Point defects in crystals that contain aluminium: maximum atomic spin moment, defect formation energy and gap between filled and empty levels

The following table covers 8 point defects in crystals that contain aluminium and gives their maximum atomic spin moment, defect formation energy and gap between filled and empty levels as calculated with r2SCAN in VASP 6.6.1.

```
crystal     crystal structure                                               defect  max. spin moment of an atom (μB)  defect formation energy (eV)  gap between filled and empty levels (eV)
Al3Ga2InN6                 Cm           Al vacancy (site 2 of 3), cell of 35 atoms                               0.5                           9.3                                      0.38
AlIn2N3                    Cm           In vacancy (site 3 of 4), cell of 35 atoms                               0.5                           6.0                                      0.29
Na7Al3O8                  P-1           Na vacancy (site 4 of 7), cell of 35 atoms                               0.2                           4.0                                      0.00
AlCuCl4                 P-42c                         Cu vacancy, cell of 23 atoms                               0.3                           0.5                                      0.00
AlGa2N3                  Imm2                         Ga vacancy, cell of 29 atoms                               0.5                           7.4                                      0.56
Al5InN6                    Cm            N vacancy (site 3 of 6), cell of 35 atoms                               0.1                           6.4                                      0.32
GaAlP2                   P3m1  P vacancy (next to 3 Al and 1 Ga), cell of 35 atoms                               0.2                           4.4                                      0.04
Al2SiO5                   P-1           Al vacancy (site 4 of 4), cell of 31 atoms                               0.6                          13.0                                      0.22
```

The Al vacancy in Al2SiO5 has the highest defect formation energy in the table, at 13.0 eV, and the Cu vacancy in AlCuCl4 the lowest, at 0.5 eV. Crystals with a higher defect formation energy mostly have a larger gap between filled and empty levels as well. The trend fails for the Al vacancy in Al2SiO5 against the Ga vacancy in AlGa2N3: the Al vacancy in Al2SiO5 leads in defect formation energy (13.0 eV against 7.4 eV), but its gap between filled and empty levels is smaller (0.22 eV against 0.56 eV).

All defects are neutral, and their energies refer to atoms exchanged with the pure elements.